We report here the lattice parameter a and minimum direct gap of 10 crystals of space group I-42m that contain tin. Each value comes from a PBEsol calculation run in Quantum ESPRESSO.

| crystal | a (Å) | minimum direct gap (eV) |
|---|---|---|
| CaCu2SnSe4 | 6.0723 | 0.291 |
| Si7Sn | 5.5660 | 0.501 |
| BaAl2SnO6 | 5.3973 | 0.846 |
| CsLaSn2O6 | 5.7532 | 1.034 |
| RbLaSn2O6 | 5.6933 | 1.515 |
| HfSn3O8 | 5.0458 | 1.924 |
| ZrSn3O8 | 5.0513 | 1.966 |
| NaLaSn2O6 | 5.6026 | 1.993 |
| TiSn3O8 | 4.9726 | 2.049 |
| Hf2TiSnO8 | 5.0077 | 2.097 |

When the crystals are compared pairwise, the one with the larger lattice parameter a mostly has the smaller minimum direct gap. An exception is found in CsLaSn2O6 and Si7Sn. The lattice parameter a is 5.7532 Å for CsLaSn2O6 and 5.5660 Å for Si7Sn, so CsLaSn2O6 has the larger lattice parameter a, while its minimum direct gap, 1.034 eV, is larger than that of Si7Sn, 0.501 eV. The lattice parameter a ranges from 4.9726 Å for TiSn3O8 to 6.0723 Å for CaCu2SnSe4.